Transverse speed of sound, formation energy, longitudinal speed of sound and band gap across crystals that contain boron

I ran r2SCAN calculations in VASP on 14 crystals that contain boron, and the table below collects their transverse speed of sound, formation energy, longitudinal speed of sound and band gap.

```
crystal   structure  transverse speed of sound (km/s)  formation energy (eV/atom)  longitudinal speed of sound (km/s)  band gap (eV)
HfB2         P6/mmm                             4.747                     -1.0835                               7.305          0.000
AlInB2N4      P-4m2                             5.345                     -0.6174                               9.335          2.222
LuYB4C4        P4/m                             4.687                     -0.5566                               7.812          0.000
CaB6          Pm-3m                             6.128                     -0.4762                              10.620          0.000
B4AsP3         Amm2                             6.741                     -0.3830                              10.283          1.315
B3P2N          P3m1                             7.090                     -0.3194                              11.497          1.109
GaBP2         P-4m2                             4.912                     -0.2719                               7.986          0.689
GaBP2           R3m                             4.761                     -0.2295                               7.783          0.720
InBAsN         P3m1                             3.420                     -0.1679                               6.024          0.000
B3SbAsP          Cm                             5.024                     -0.0277                               7.779          0.816
GaB2As3        P3m1                             4.005                     -0.0166                               6.436          0.419
InBP2           R3m                             3.471                      0.0695                               6.082          0.244
InBSbN         P3m1                             2.825                      0.0709                               5.117          0.000
GaBSb2        P-4m2                             2.936                      0.2004                               4.895          0.000
```

For transverse speed of sound, the range runs from 2.825 km/s for InBSbN up to 7.090 km/s for B3P2N. On the whole, the longitudinal speed of sound follows the transverse speed of sound: a higher transverse speed of sound mostly comes with a higher longitudinal speed of sound.

Compare B3SbAsP with LuYB4C4: B3SbAsP has the higher transverse speed of sound (5.024 km/s versus 4.687 km/s), but a longitudinal speed of sound (7.779 km/s) that is lower than that of LuYB4C4 (7.812 km/s). Averaged over the 3 crystals that contain antimony, the transverse speed of sound is 3.595 km/s, against 5.028 km/s for the rest.